### Calculated lattice parameter b and band gap of crystals of space group Pm that contain lanthanum

Ran 10 crystals of space group Pm that contain lanthanum in Quantum ESPRESSO 7.5 with PBEsol. The table lists the resulting lattice parameter b and band gap.

| crystal | b (Å) | band gap (eV) |
|---|---|---|
| LaScInBiO6 | 3.53 | 2.0 |
| KLaHfTiO6 | 3.98 | 2.3 |
| Sr6Ca5La3 | 3.89 | 0.0 |
| LaYScBiO6 | 3.57 | 2.0 |
| LaScTiBiO6 | 3.51 | 0.0 |
| La8Se3S3N4 | 4.05 | 0.9 |
| LaScAlBiO6 | 3.50 | 1.9 |
| Sr6Ca3La5 | 3.83 | 0.0 |
| La4HN3F2 | 3.96 | 1.3 |
| Sr6CaLa7 | 3.81 | 0.0 |

Band gap shows no clear dependence on lattice parameter b in these rows. Lattice parameter b runs from 3.50 Å for LaScAlBiO6 up to 4.05 Å for La8Se3S3N4.